Comparing minimum direct gap, Debye temperature, elastic constant C13 and elastic constant C44 across crystals of space group P6_3mc

For this part of the report we calculated the minimum direct gap, Debye temperature, elastic constant C13 and elastic constant C44 of 12 crystals of space group P6_3mc using r2SCAN in the unnamed plane-wave code, and the results are collected in the table. Whether all of these crystals can be made is not something these calculations answer, and a few exist only on paper.

```
crystal    minimum direct gap (eV)  elastic Debye temperature (K)  C13 (GPa)  C44 (GPa)
Zn2CdO3                      0.545                          309.9        104         21
CdS                          1.563                          216.7         44         15
Ga2InP3                      1.291                          384.7         36         38
Zn2HgTe3                     0.686                          186.4         27         17
Ga2InN3                      0.941                          516.2         96         70
AlGaInSb3                    0.147                          245.8         23         22
ZnS                          2.721                          362.4         45         31
AlGaInAs3                    0.588                          316.3         31         31
AlGaInN3                     1.330                          569.1         98         73
Ga2InAs3                     0.295                          303.5         30         31
CaCdGeP2                     0.191                          312.0         35         25
ZnO                          1.161                          397.0        108         36
```

Most of the time, the crystals whose Debye temperature is higher are also the ones whose elastic constant C44 is higher. This does not hold for CaCdGeP2 and Ga2InAs3, though: the Debye temperature of CaCdGeP2 is higher (312.0 K compared with 303.5 K), yet its elastic constant C44 is lower than that of Ga2InAs3 (25 GPa compared with 31 GPa). The Debye temperature falls steadily along Ga2InN3 516.2 K, Ga2InP3 384.7 K, Ga2InAs3 303.5 K, where one element moves down its group of the periodic table. Looking at the Debye temperature, the two ends are AlGaInN3 (569.1 K) and Zn2HgTe3 (186.4 K).